Exercise: density and volume per atom for crystals of space group Imma that contain nitrogen

The table holds calculated density and volume per atom for 7 crystals of space group Imma that contain nitrogen. The method was PBE, and the program was Quantum ESPRESSO.

| crystal | density (g/cm³) | volume per atom (Å³) |
|---|---|---|
| Nb2CN | 7.96 | 11.05 |
| Hf2SnN4 | 9.28 | 13.59 |
| Zr2CN | 6.87 | 12.60 |
| Ge2SnN4 | 6.66 | 11.39 |
| Hf2TiNbN4 | 10.44 | 11.01 |
| Ge2SiN4 | 5.66 | 9.62 |
| TiMoN | 7.20 | 12.14 |

Of all the crystals, Hf2SnN4 has the largest volume per atom. It is 13.59 Å³. At the other end stands Ge2SiN4, with 9.62 Å³. Compare the density with the volume per atom. No clear pattern appears. Recall the relation. Density equals mean atomic mass over volume per atom. If the mass is in u and the volume in Å³, the factor 1.6605 converts the result to g/cm³.